Table of band gaps for crystals with the zinc-blende structure

This entry collects the band gaps of 9 crystals with the zinc-blende structure. The values are results of PBE calculations performed with the unnamed code. The column of mean atomic mass is derived from the chemical formulae rather than from the calculations.

| crystal | mean atomic mass (u) | band gap (eV) |
|---|---|---|
| HgO | 108.29 | 0.00 |
| TiGe | 60.25 | 0.24 |
| InW | 149.33 | 0.00 |
| CdCl | 73.93 | 0.00 |
| LiF | 12.97 | 7.65 |
| GeS | 52.34 | 0.26 |
| CeC | 76.07 | 0.16 |
| LiCl | 21.20 | 5.96 |
| HgTe | 164.09 | 0.00 |

In general, a higher mean atomic mass is accompanied by a smaller band gap, though the relation is not strict. Compare CeC and CdCl: the mean atomic mass is higher for CeC (76.07 u against 73.93 u), whereas the band gap of CeC is larger (0.16 eV against 0.00 eV). This does not follow the tendency.